# Outward shift of the neighbours and maximum shift of a host atom across point defects in crystals that contain nitrogen

The table below lists outward shift of the neighbours and maximum shift of a host atom for 8 point defects in crystals that contain nitrogen, all calculated with GFN1-xTB in tblite.

```
crystal,crystal structure,defect,mean outward shift of neighbours (Å),max. shift of a host atom (Å)
Ti5CN4,C2/m,"C-on-N antisite (site 2 of 2), cell of 30 atoms",0.00,0.043
TiN,I4/mmm,"N vacancy, +3% biaxial strain in the (001) plane, cell of 31 atoms",-0.08,0.098
HfTi4N5,C2/m,"N vacancy (next to 1 Hf and 5 Ti), cell of 29 atoms",-0.06,0.107
HfTi3CN3,R3m,"Hf vacancy, cell of 31 atoms",0.08,0.109
TiVCN,R3m,"N vacancy, cell of 27 atoms",-0.04,0.120
HfTi7N4,Amm2,"Ti vacancy (site 3 of 4), cell of 23 atoms",0.01,0.157
ZrSi5N8,I-4,"Zr-on-Si antisite (site 2 of 2), cell of 28 atoms",0.23,0.237
B3PN2,Cm,"P-on-N antisite (site 4 of 4), cell of 36 atoms",0.23,0.275
```

The maximum shift of a host atom of the P-on-N antisite in B3PN2 is largest in the table at 0.275 Å, while that of the C-on-N antisite in Ti5CN4 is smallest at 0.043 Å. Roughly speaking, maximum shift of a host atom follows outward shift of the neighbours: a larger outward shift of the neighbours mostly goes with a larger maximum shift of a host atom.

Not every pair follows it. For the C-on-N antisite in Ti5CN4 the outward shift of the neighbours is 0.00 Å and for the N vacancy in HfTi4N5 it is -0.06 Å, but the maximum shift of a host atom of the C-on-N antisite in Ti5CN4 (0.043 Å) is smaller than that of the N vacancy in HfTi4N5 (0.107 Å). On average, the maximum shift of a host atom is 0.091 Å for the 3 crystals that contain carbon and 0.175 Å for the others.